I ran GLLB-SC calculations in GPAW on 11 crystals of space group Cmc2_1, and the table below collects their band gaps. Structures had been relaxed with PBE prior to these runs. Mean atomic masses come from the chemical formulas and are not part of the computed results.

```json
[
  {"crystal": "HfGeTe4", "mean atomic mass (u)": 126.9, "band gap (eV)": 0.874},
  {"crystal": "Ag2GeS3", "mean atomic mass (u)": 64.1, "band gap (eV)": 1.248},
  {"crystal": "Cs2TeSe2", "mean atomic mass (u)": 110.3, "band gap (eV)": 1.782},
  {"crystal": "Ga2InP3", "mean atomic mass (u)": 57.9, "band gap (eV)": 1.964},
  {"crystal": "Zn3SO2", "mean atomic mass (u)": 43.4, "band gap (eV)": 2.737},
  {"crystal": "Al2GaP3", "mean atomic mass (u)": 36.1, "band gap (eV)": 2.768},
  {"crystal": "Rb2S3", "mean atomic mass (u)": 53.4, "band gap (eV)": 2.872},
  {"crystal": "Zn2SnO3", "mean atomic mass (u)": 49.6, "band gap (eV)": 3.084},
  {"crystal": "TaGaO4", "mean atomic mass (u)": 52.4, "band gap (eV)": 4.433},
  {"crystal": "Al2GaN3", "mean atomic mass (u)": 27.6, "band gap (eV)": 5.079},
  {"crystal": "Si2N2O", "mean atomic mass (u)": 20.0, "band gap (eV)": 7.784}
]
```

The largest band gap in the table belongs to Si2N2O, at 7.784 eV, and the smallest to HfGeTe4, at 0.874 eV. I see a tendency for a larger band gap to go with a lower mean atomic mass. It is not without exceptions. TaGaO4 and Al2GaP3 do not fit the tendency. With 4.433 eV against 2.768 eV, TaGaO4 has the larger band gap, while its mean atomic mass of 52.4 u is higher than the 36.1 u of Al2GaP3. The 4 crystals that contain oxygen have a mean band gap of 4.510 eV. The others average 2.370 eV.